Listed are 15 point defects in crystals that contain germanium with their distance to the site's neighbours and change in volume per atom, as calculated with GFN1-xTB in tblite 0.8.0.

| crystal | crystal structure | defect | mean distance to neighbours (Å) | change in volume (%) |
|---|---|---|---|---|
| Ge | P6_3/mmc | 12.5% Ga | 2.579 | 2.48 |
| Si3Ge5Sn2 | C2 | Sb-doped, cell of 30 atoms | 2.651 | 1.54 |
| Si5Ge3 | Cmm2 | 5% Ga | 2.530 | 0.85 |
| SiGe | P-6m2 | Al-doped, cell of 36 atoms | 2.503 | 0.63 |
| Si7Ge9 | P3m1 | As-doped, cell of 48 atoms | 2.534 | 0.02 |
| SiGe2 | Cmcm | As-doped, cell of 24 atoms | 2.549 | -0.06 |
| SiGe4 | R-3m | As-doped, cell of 30 atoms | 2.553 | -0.07 |
| Si3Ge | R3m | 6.25% As, +4.5% biaxial strain in the (0001) plane | 2.514 | -0.34 |
| Ge5Sn3 | P3m1 | 5.56% In | 2.679 | -0.48 |
| Si5Ge3Sn2 | R3m | 25% Sb | 2.620 | -0.50 |
| SiGe2Sn | P-4m2 | In-doped, cell of 32 atoms | 2.685 | -0.51 |
| Si3Ge5 | Cm | P-doped, cell of 32 atoms | 2.482 | -0.79 |
| Si2GeSn2 | Imm2 | 25% As | 2.485 | -0.88 |
| Ge3Sn | R3m | 14.3% In | 2.677 | -0.95 |
| SiGe3 | R-3m | B-doped, cell of 32 atoms | 2.233 | -2.76 |

Here distance to the site's neighbours gives no clear indication of change in volume per atom. For the 6 crystals that contain tin, the mean distance to the site's neighbours is 2.633 Å, against 2.497 Å for the others.